# Density and volume per atom of crystals that contain boron

Calculations with PBE, carried out in VASP 6.6.1, yielded the density and volume per atom of the 15 crystals that contain boron shown in the table. The mean atomic mass follows from the composition and is therefore not a calculated result.

| crystal | density (g/cm³) | mean atomic mass (u) | volume per atom (Å³) |
|---|---|---|---|
| HfB (CsCl type) | 11.65 | 94.65 | 13.49 |
| HfB (WC type) | 10.42 | 94.65 | 15.09 |
| HfB2 (fluorite) | 8.27 | 66.70 | 13.39 |
| RuB3 (Fm-3m) | 6.65 | 33.38 | 8.33 |
| Al3WB2 (Cm) | 6.54 | 47.73 | 12.11 |
| LaB (Fd-3m) | 6.44 | 74.86 | 19.29 |
| ZrB (NiAs type) | 5.51 | 51.02 | 15.38 |
| Al3B2Sb (Cm) | 4.20 | 37.39 | 14.79 |
| Al4B3Sb (P4/mmm) | 3.60 | 32.76 | 15.13 |
| BO (rock salt) | 3.03 | 13.40 | 7.34 |
| BO (Fmm2) | 2.54 | 13.40 | 8.77 |
| BC (Ima2) | 2.53 | 11.41 | 7.49 |
| CaB (CsCl type) | 2.42 | 25.44 | 17.45 |
| SiB6 (P-62m) | 2.29 | 13.28 | 9.62 |
| CaYB2 (Cmmm) | 2.25 | 37.65 | 27.75 |

A general tendency is observed for the density and the mean atomic mass to rise together. The tendency is not followed by BO (rock salt) and CaYB2. Although the density of BO (rock salt) is higher (3.03 g/cm³ against 2.25 g/cm³), its mean atomic mass is lower than that of CaYB2 (13.40 u against 37.65 u).

More room is taken up by each atom in CaYB2 than in BO (rock salt) (27.75 Å³ against 7.34 Å³). This accounts for the lower density of CaYB2, even though its atoms are heavier. A similar exception is presented by RuB3 in comparison with ZrB. Although a higher density is computed for RuB3 (6.65 g/cm³, against 5.51 g/cm³ for ZrB), a mean atomic mass of 33.38 u is obtained, which is lower than the value of 51.02 u for ZrB. Because density is determined by mean atomic mass and volume per atom, the heavier atoms of ZrB are outweighed by its larger volume per atom: 15.38 Å³, compared with 8.33 Å³ for RuB3. ZrB is therefore less dense than RuB3.